The table brings together 12 crystals that contain sulfur and their minimum direct gap and volume per atom, every figure the result of a calculation with PBEsol, run in Quantum ESPRESSO 7.5.

| crystal | structure | minimum direct gap (eV) | volume per atom (Å³) |
|---|---|---|---|
| Li6HS2Cl | C2 | 3.81 | 16.7 |
| HfTiS4 | P-4m2 | 0.31 | 18.6 |
| Zn2SeS | Pmc2_1 | 1.62 | 20.7 |
| NaYSO | P3m1 | 3.39 | 24.9 |
| K2BiSbS4 | C2/m | 1.45 | 26.0 |
| BeCd3SeS3 | R3m | 1.46 | 22.4 |
| ZnAl2S4 | spinel | 2.39 | 17.7 |
| BeHgS2 | P3m1 | 0.71 | 19.1 |
| Mg4Te2SeS | Pm | 1.55 | 28.5 |
| RbScS2 | R-3m | 2.45 | 23.5 |
| LiAlS2 | I-42d | 3.37 | 19.5 |
| MgCd2HgS4 | I-42m | 1.09 | 24.3 |

As far as this table goes, the minimum direct gap and the volume per atom seem to be unrelated. Of all the crystals here, Mg4Te2SeS has the largest volume per atom, at 28.5 Å³, and Li6HS2Cl the smallest volume per atom, at 16.7 Å³. A similar minimum direct gap need not mean a similar volume per atom. NaYSO and LiAlS2 are all but level on minimum direct gap, at 3.39 eV and 3.37 eV, but their volume per atom comes to 24.9 Å³ and 19.5 Å³ respectively.

Whether all of these crystals can be made is a question that calculations of this sort leave open. Some have never existed outside a computer.